Calculated band gap, ionisation energy and electron affinity of films with (010) faces

For 12 films with (010) faces, the following table gives the band gap, ionisation energy and electron affinity as calculated with LDA in GPAW. Before these calculations, the crystal structures are relaxed with r2SCAN.

| crystal | crystal structure | film | band gap (eV) | ionisation energy (eV) | electron affinity (eV) |
|---|---|---|---|---|---|
| SiGeO4(010) | Cmmm | 9.2 Å | 1.994 | 7.7 | 5.723 |
| ZrGeO4(010) | P2_1/c | 7.0 Å | 2.558 | 7.7 | 5.126 |
| PbCl2(010) | Pnma | 9.0 Å | 3.352 | 7.3 | 3.951 |
| MgZn2CdS4(010) | Cm | 9.8 Å | 2.250 | 6.4 | 4.161 |
| Al2Se3(010) | Cc | 13.4 Å | 1.776 | 6.2 | 4.439 |
| BiSeI(010) | Pnma | 6.3 Å | 1.307 | 5.8 | 4.448 |
| OsP2(010) | Pnnm | 14.7 Å | 0.502 | 5.6 | 5.109 |
| Al4Sb2AsP(010) | Cm | 4.1 Å | 1.844 | 5.5 | 3.687 |
| ZrHfO4(010) | Pmmn | 5.4 Å | 2.375 | 5.1 | 2.763 |
| Al2InSb3(010) | Imm2 | 20.0 Å | 0.626 | 4.7 | 4.103 |
| Si3Ge(010) | Pmc2_1 | 6.7 Å, H-capped | 0.971 | 4.7 | 3.728 |
| Si4GeSn(010) | Imm2 | 18.0 Å, H-capped | 0.404 | 4.1 | 3.709 |

PbCl2(010) has the largest band gap in the table, 3.352 eV, and Si4GeSn(010) has the smallest, 0.404 eV. Where the ionisation energy is higher, the band gap is mostly larger too. An exception is Al2Se3(010): its ionisation energy of 6.2 eV is higher than that of ZrHfO4(010) (5.1 eV), while its band gap of 1.776 eV is smaller than that of ZrHfO4(010) (2.375 eV). With 5.6 eV and 5.5 eV, the ionisation energy of OsP2(010) and Al4Sb2AsP(010) is almost equal, while the band gap is 0.502 eV for OsP2(010) and 1.844 eV for Al4Sb2AsP(010).